The table lists band gap and mean nearest-neighbour distance for 6 crystals that contain copper, calculated at the PBE+D4+U level with VASP.

```
crystal	structure	band gap (eV)	mean nearest-neighbour distance (Å)
Cs2AlCuBr6	Fm-3m	1.0	2.80
Cs2AlCuI6	Fm-3m	0.0	3.05
Cs2AlCuCl6	Fm-3m	1.9	2.63
Ga2Cu2SeS3	C2	1.4	2.30
CuBiO2	P4mm	0.0	2.12
In2Cu2SeS3	C2	0.7	2.36
```

Sorting by band gap reveals no consistent pattern in the mean nearest-neighbour distance.